## Exercise: mean nearest-neighbour distance, surface energy and ionisation energy for films with (11-20) faces

The table lists the mean nearest-neighbour distance, surface energy and ionisation energy of 13 films with (11-20) faces. All values were calculated with PW91 in SIESTA.

\begin{tabular}{lrrrrr}
\hline
crystal & crystal structure & film & mean nearest-neighbour distance (Å) & surface energy (J/m²) & ionisation energy (eV) \\
\hline
LaCuNCl(11-20) & R3m & 8.0 Å & 2.0220 & 0.578 & 3.44 \\
In2PN(11-20) & P3m1 & 7.8 Å & 2.2519 & 0.423 & 5.26 \\
ZnCdTe2(11-20) & R3m & 4.5 Å & 2.6865 & 0.201 & 5.50 \\
MgSe(11-20) & wurtzite & 10.5 Å & 2.5692 & 0.458 & 6.31 \\
SiGe2Pb3(11-20) & P3m1 & 4.5 Å & 2.7564 & 0.454 & 4.33 \\
MgZnO2(11-20) & P3m1 & 4.9 Å & 1.9385 & 1.299 & 5.61 \\
Rb2SnF6(11-20) & P-3m1 & 9.3 Å & 2.2063 & 0.339 & 7.97 \\
Al2PN(11-20) & R3m & 3.4 Å & 1.9502 & 0.515 & 5.77 \\
CuCl(11-20) & wurtzite & 7.7 Å & 2.2976 & 0.070 & 5.25 \\
SiPbC2(11-20) & P3m1 & 6.8 Å & 1.9524 & 1.078 & 4.70 \\
CdHgTeSe(11-20) & R3m & 6.8 Å & 2.7089 & 0.264 & 5.18 \\
MgTe(11-20) & wurtzite & 20.5 Å & 2.8076 & 0.316 & 5.85 \\
Cd2SeS(11-20) & R-3m & 8.0 Å & 2.6028 & 0.527 & 5.10 \\
\hline
\end{tabular}

Rb2SnF6(11-20) has the highest ionisation energy in the table, 7.97 eV. The lowest ionisation energy belongs to LaCuNCl(11-20), with 3.44 eV. Compare the surface energy with the ionisation energy. No clear pattern appears. MgSe(11-20) and SiGe2Pb3(11-20) are almost alike in surface energy, with 0.458 J/m² and 0.454 J/m². In ionisation energy they are clearly apart, with 6.31 eV and 4.33 eV.